Listed are 12 crystals that contain zinc with their volume per atom, bulk modulus and maximum zone-centre phonon frequency without LO shift, as calculated in MACE with MACE-MPA-0.

| crystal | volume per atom (Å³) | bulk modulus (GPa) | max. phonon at Γ, no LO shift (cm⁻¹) |
|---|---|---|---|
| Mg3Zn4CdTe8 (Pm) | 32.5 | 39.57 | 256 |
| ZnCdHg2S4 (Cm) | 25.0 | 52.47 | 287 |
| ZnSnS2 (Pm) | 24.2 | 38.78 | 282 |
| Mg2Zn2CdS5 (R3m) | 22.6 | 58.90 | 374 |
| ZnCo2Se4 (spinel) | 19.1 | 87.15 | 287 |
| Zn2BeSe3 (Immm) | 17.7 | 74.78 | 245 |
| ZnNiS4 (P2_1/c) | 16.4 | 77.83 | 451 |
| Li4ZnGaAg2 (R3m) | 15.7 | 43.46 | 362 |
| CaZn3O4 (P3m1) | 13.8 | 105.57 | 545 |
| CaZn3O4 (Pm) | 13.7 | 106.39 | 516 |
| MgZn4O5 (P6_3mc) | 12.4 | 129.07 | 541 |
| ZnAl3GaCdO8 (R3m) | 10.5 | 168.60 | 760 |

The highest bulk modulus was found for ZnAl3GaCdO8, at 168.60 GPa. The lowest bulk modulus was that of ZnSnS2, at 38.78 GPa. In most pairs of crystals, the one with the larger volume per atom had the lower bulk modulus. ZnCo2Se4 and Li4ZnGaAg2 did not fit the tendency. ZnCo2Se4 had the larger volume per atom, 19.1 Å³ against 15.7 Å³, and still the higher bulk modulus, 87.15 GPa against 43.46 GPa.